Each row below is one of 13 films with (100) faces, with its mean nearest-neighbour distance and surface energy as calculated by UPET 0.3.1 using PET-OMat-S.

| crystal | crystal structure | film | mean nearest-neighbour distance (Å) | surface energy (J/m²) |
|---|---|---|---|---|
| HfTaSi4(100) | Pmma | 3.6 Å | 2.5201 | 1.5 |
| Ga3In2As5(100) | C2 | 4.6 Å | 2.6093 | 0.7 |
| Cd4HgTe5(100) | Imm2 | 6.9 Å | 2.8204 | 0.2 |
| CrO2(100) | P4_2/mnm | 8.9 Å | 1.8737 | 1.2 |
| HfTiSi2(100) | Pmn2_1 | 5.6 Å | 2.5070 | 1.8 |
| TiNbSi2(100) | Immm | 5.4 Å | 2.5814 | 1.9 |
| GaPSe4(100) | I-4 | 6.0 Å | 2.2432 | 0.3 |
| TaW(100) | Cmmm | 14.4 Å | 2.7438 | 3.3 |
| GeC3(100) | Imm2 | 7.1 Å | 1.5979 | 0.6 |
| MgCoO2(100) | Pmn2_1 | 9.8 Å | 1.9419 | 1.1 |
| TiTaN(100) | Cmmm | 10.5 Å | 2.0856 | 2.2 |
| In3Sb2As(100) | I-4m2 | 9.0 Å | 2.7694 | 0.4 |
| CoCu4(100) | C2/m | 11.0 Å | 2.4981 | 1.8 |

If you sort by mean nearest-neighbour distance, Cd4HgTe5(100) comes out on top with 2.8204 Å, while GeC3(100) sits at the bottom with 1.5979 Å. For these crystals, mean nearest-neighbour distance and surface energy vary largely independently of each other. Although TaW(100) and In3Sb2As(100) match closely in mean nearest-neighbour distance, at 2.7438 Å and 2.7694 Å, they differ clearly in surface energy, at 3.3 J/m² and 0.4 J/m².